### Calculated mean nearest-neighbour distance and elastic constant C11 of crystals of four elements

We calculated the mean nearest-neighbour distance and elastic constant C11 of 12 crystals of four elements with Stillinger-Weber, using LAMMPS, and collected the results in the table.

| crystal | structure | mean nearest-neighbour distance (Å) | C11 (GPa) |
|---|---|---|---|
| Cd4Hg2Te5Se | P3m1 | 2.754 | 71.86 |
| Cd2HgTe2S | P3m1 | 2.661 | 76.79 |
| Zn3Hg3Te5Se | P3m1 | 2.654 | 72.68 |
| ZnHg4Te4Se | I-4 | 2.648 | 64.89 |
| ZnCd4Te3Se2 | R3m | 2.642 | 83.08 |
| Zn3Hg3Te4Se2 | P3m1 | 2.617 | 68.33 |
| Cd2HgSe2S | I-4m2 | 2.582 | 97.02 |
| Cd5TeSeS3 | R3m | 2.564 | 99.95 |
| Zn4CdTe2Se3 | R3m | 2.519 | 118.98 |
| Zn4TeSe2S | P3m1 | 2.449 | 150.97 |
| Zn2CdTeS2 | P3m1 | 2.449 | 154.22 |
| Zn5CdSe4S2 | R3 | 2.416 | 127.61 |

Compare the elastic constant C11 and mean nearest-neighbour distance columns: a higher elastic constant C11 tends to go with a smaller mean nearest-neighbour distance. Not every pair follows this. For Cd2HgTe2S and Zn3Hg3Te4Se2 the elastic constant C11 is 76.79 GPa and 68.33 GPa, and the mean nearest-neighbour distance is 2.661 Å and 2.617 Å, so Cd2HgTe2S has the higher elastic constant C11 but the larger mean nearest-neighbour distance. Cd4Hg2Te5Se has the largest mean nearest-neighbour distance, 2.754 Å, and Zn5CdSe4S2 the smallest, 2.416 Å.